Density of states near the Fermi level, maximum shift of a host atom and outward shift of the neighbours in a set of copper vacancies in crystals that contain silver

Below are density of states near the Fermi level, maximum shift of a host atom and outward shift of the neighbours for 6 copper vacancies in crystals that contain silver. They come from calculations with r2SCAN, carried out in the unnamed code.

| crystal | crystal structure | defect | DOS within 0.4 eV of the Fermi level (states/eV per atom) | max. shift of a host atom (Å) | mean outward shift of neighbours (Å) |
|---|---|---|---|---|---|
| Li4CuAgBi2 | R3m | Cu vacancy, cell of 31 atoms | 0.093 | 0.475 | -0.10 |
| In4CuAg | I422 | Cu vacancy, cell of 23 atoms | 0.397 | 0.111 | -0.03 |
| Cu5AgSn2 | Pmm2 | Cu vacancy (site 3 of 3), cell of 31 atoms | 0.271 | 0.364 | -0.01 |
| AlCuAg | Imm2 | Cu vacancy, cell of 26 atoms | 0.230 | 0.237 | -0.02 |
| In3Cu8Ag | R3m | Cu vacancy (site 2 of 4), cell of 35 atoms | 0.368 | 0.050 | -0.02 |
| Al2CuAg | P2/m | Cu vacancy, cell of 31 atoms | 0.321 | 0.112 | 0.02 |

There is a tendency for the density of states near the Fermi level to go down as the maximum shift of a host atom goes up, with some exceptions. The tendency does not hold for the Cu vacancy in In4CuAg and the Cu vacancy in In3Cu8Ag. Although the Cu vacancy in In4CuAg has the larger maximum shift of a host atom, 0.111 Å compared with 0.050 Å, its density of states near the Fermi level of 0.397 states/eV per atom is higher than the 0.368 states/eV per atom of the Cu vacancy in In3Cu8Ag. The highest density of states near the Fermi level in the table belongs to the Cu vacancy in In4CuAg (0.397 states/eV per atom), the lowest to the Cu vacancy in Li4CuAgBi2 (0.093 states/eV per atom).